### The mean nearest-neighbour distance and lattice parameter c of crystals of the WC type

The table below lists the mean nearest-neighbour distance and lattice parameter c of 16 crystals of the WC type, calculated with MEAM in LAMMPS. The mean atomic mass in the table is not a result of the calculations but follows directly from the formula.

```
crystal  mean atomic mass (u)  mean nearest-neighbour distance (Å)  c (Å)
MgAl                    25.64                                 3.02  4.906
LiMg                    15.62                                 3.02  4.800
TiAl                    37.42                                 2.83  4.555
TiV                     49.40                                 2.81  4.525
PtMo                   145.52                                 2.75  4.455
CoPt                   127.01                                 2.68  4.379
FePd                    81.13                                 2.67  4.428
CuPt                   129.31                                 2.66  4.515
NiPt                   126.89                                 2.65  4.336
NiPd                    82.56                                 2.65  4.324
CoPd                    82.68                                 2.62  4.228
TiCo                    53.40                                 2.53  3.893
FeCo                    57.39                                 2.52  4.148
NiCu                    61.12                                 2.52  4.139
CoCu                    61.24                                 2.51  4.241
CoNi                    58.81                                 2.49  4.110
```

- The lattice parameter c ranges from 3.893 Å for TiCo up to 4.906 Å for MgAl.
- We can see a general tendency here: where the mean nearest-neighbour distance is larger, the lattice parameter c is mostly larger as well.
- TiCo is one case that doesn't fit. Its mean nearest-neighbour distance of 2.53 Å is larger than the 2.51 Å of CoCu. Its lattice parameter c of 3.893 Å is smaller than the 4.241 Å of CoCu.
- We see the same kind of departure in CoPt and CuPt. Of the two, CoPt has the larger mean nearest-neighbour distance, with 2.68 Å against 2.66 Å for CuPt, and yet the lattice parameter c of CoPt, 4.379 Å, is smaller than that of CuPt, 4.515 Å.
- For the 6 crystals that contain cobalt, the mean lattice parameter c is 4.167 Å, and for all the others it is 4.498 Å.